Exercise on crystals of space group P4/mmm: band gap, effective electron mass and density

For this exercise we calculated the band gap, effective electron mass and density of 14 crystals of space group P4/mmm with TPSS, using VASP, and collected the results in the table. Unlike the other values, the mean atomic mass needs no calculation beyond the formula.

| crystal | band gap (eV) | mean atomic mass (u) | electron mass (mₑ) | density (g/cm³) |
|---|---|---|---|---|
| CaPbTe2 | 1.1 | 125.6 | 0.14 | 6.1 |
| ScAlBi2O6 | 0.9 | 58.6 | 0.16 | 8.1 |
| KLaSn2O6 | 1.5 | 51.1 | 0.21 | 6.2 |
| Ca2HfPbO6 | 1.0 | 56.2 | 0.22 | 6.5 |
| Ca2ZrPbO6 | 1.0 | 47.5 | 0.23 | 5.4 |
| Sr3Zr2SnO9 | 2.9 | 47.2 | 0.42 | 5.5 |
| NaLiCl2 | 5.7 | 25.2 | 0.44 | 2.1 |
| Ba2TaInO6 | 0.7 | 66.6 | 0.46 | 7.6 |
| LaLuAl2O6 | 3.2 | 46.4 | 0.48 | 7.5 |
| BaSrZr2O6 | 3.4 | 50.3 | 0.50 | 5.7 |
| BaSrH4 | 1.2 | 38.2 | 0.53 | 3.4 |
| BaSrF4 | 6.9 | 50.2 | 0.55 | 4.5 |
| Sr3Ti2SnO9 | 1.9 | 41.4 | 0.64 | 5.4 |
| Cs2CaV4O12 | 2.5 | 36.9 | 2.32 | 3.4 |

Crystals with a larger effective electron mass mostly have a lower mean atomic mass, although this is a tendency rather than a strict rule. The tendency does not hold for BaSrF4 and NaLiCl2. The effective electron mass of BaSrF4 is larger, 0.55 mₑ against 0.44 mₑ, but its mean atomic mass, 50.2 u, is higher than that of NaLiCl2, 25.2 u. Ba2TaInO6 and KLaSn2O6 likewise do not follow the pattern, because Ba2TaInO6 combines the larger effective electron mass (0.46 mₑ versus 0.21 mₑ) with a mean atomic mass that is higher (66.6 u versus 51.1 u). No crystal in the table exceeds Cs2CaV4O12 in effective electron mass (2.32 mₑ), and none falls below CaPbTe2 (0.14 mₑ).

Calculations of this kind do not tell us whether all of these crystals can be made, and some of them exist only on paper.